Below are 11 films that contain cadmium with their ionisation energy, minimum direct gap, surface energy and electron affinity. Every value comes from a PBE calculation in VASP.

```
crystal	crystal structure	film	ionisation energy (eV)	minimum direct gap (eV)	surface energy (J/m²)	electron affinity (eV)
Be3CdTe2S2(11-20)	R3m	3.9 Å	5.932	2.651	0.19	3.3
Be2Cd2TeS3(11-20)	P3m1	3.9 Å	6.032	2.714	-0.09	3.3
Mg5CdO6(100)	C2/m	13.9 Å	4.417	1.062	2.17	3.4
Cd3Te2S(100)	I-4m2	4.5 Å	5.347	1.609	0.18	3.7
Zn4CdSe5(11-20)	R3m	6.2 Å	5.697	1.761	0.30	3.9
In4CdAs4S(11-20)	R3m	8.7 Å	5.051	0.878	0.40	4.2
Cd2SeS(100)	Pmn2_1	6.4 Å	5.780	1.600	0.33	4.2
Cd5SeS4(11-20)	R3m	8.5 Å	5.941	1.599	0.31	4.3
Cd4SeS3(11-20)	P3m1	10.6 Å	5.914	1.558	0.28	4.4
In2CdSe4(101)	I-42m	15.9 Å	5.754	0.855	0.38	4.9
CdF2(111)	fluorite	15.8 Å	8.249	3.315	0.31	5.2
```

The minimum direct gap ranges from 0.855 eV for In2CdSe4(101) to 3.315 eV for CdF2(111). The surface energy and the minimum direct gap tend to move in opposite directions: a higher surface energy usually comes with a smaller minimum direct gap. The tendency does not hold for CdF2(111) and Cd3Te2S(100). The surface energy of CdF2(111) is higher (0.31 J/m² against 0.18 J/m²), but its minimum direct gap is larger (3.315 eV against 1.609 eV). Mg5CdO6(100) and In2CdSe4(101) also break the trend. The surface energy of Mg5CdO6(100) is higher (2.17 J/m² vs. 0.38 J/m²), but its minimum direct gap is larger (1.062 eV vs. 0.855 eV). The 3 crystals that contain tellurium have a mean minimum direct gap of 2.325 eV, the others one of 1.579 eV.